The table we put together listed the volume per atom and density of 14 crystals that contain zinc, all calculated with PET-MAD-S 1.6 in UPET.

```
crystal             volume per atom (Å³)  density (g/cm³)
CaZnF4 (Cmmm)                       13.6              3.7
ZnGeN2 (Ima2)                       13.4              5.1
ZnBeGeSnP4 (I-4)                    20.0              4.0
ZnGeO3 (R3c)                         9.5              6.5
Zn4S3O (P6_3mc)                     17.3              4.5
MgZn2CdSe4 (Pm)                     25.1              4.8
Rb2Zn3GeAs4 (C222)                  24.8              4.9
Mg2ZnCd4Se7 (R3m)                   27.2              4.9
ZnBeTeSe (P3m1)                     22.9              5.1
SrZn2N2 (P2/m)                      14.8              5.5
BaZn2 (Imma)                        27.8              5.3
SrZn2Si2 (Imm2)                     19.0              4.8
ZnAl6Pd (Pmmm)                      15.2              4.6
Mg3Zn5O8 (Pm)                       12.3              4.4
```

Put side by side, volume per atom and density showed no clear relation for these crystals. The density follows from dividing the mean atomic mass by the volume per atom. In units of u and Å³, the quotient times 1.6605 is the density in g/cm³.